Band gap and formation energy of crystals of two elements

In the table below, 9 crystals of two elements are listed together with their band gap and formation energy, which were calculated with r2SCAN+D3(BJ) using GPAW 26.7.0. The mean atomic mass in the table is not a result of the calculations but follows from the formula.

| crystal | structure | mean atomic mass (u) | band gap (eV) | formation energy (eV/atom) |
|---|---|---|---|---|
| LiCl | zinc blende | 21.20 | 6.8 | -2.098 |
| PCl3 | P6_3 | 34.33 | 4.3 | -0.834 |
| ZnSe | zinc blende | 72.18 | 2.0 | -0.835 |
| VF4 | P2_1/c | 25.39 | 1.1 | -3.043 |
| TeI2 | rutile | 127.13 | 0.9 | -0.232 |
| ZrSe3 | P2_1/m | 82.03 | 0.6 | -1.256 |
| CuSe | rock salt | 71.26 | 0.0 | -0.121 |
| TaSe2 | P6_3/mmc | 112.96 | 0.0 | -0.936 |
| HgBr | wurtzite | 140.25 | 0.0 | -0.261 |

For most entries, a higher mean atomic mass is accompanied by a smaller band gap. An exception is found in TeI2 and CuSe: TeI2 has the higher mean atomic mass of the two (127.13 u against 71.26 u), yet its band gap is larger than that of CuSe (0.9 eV against 0.0 eV).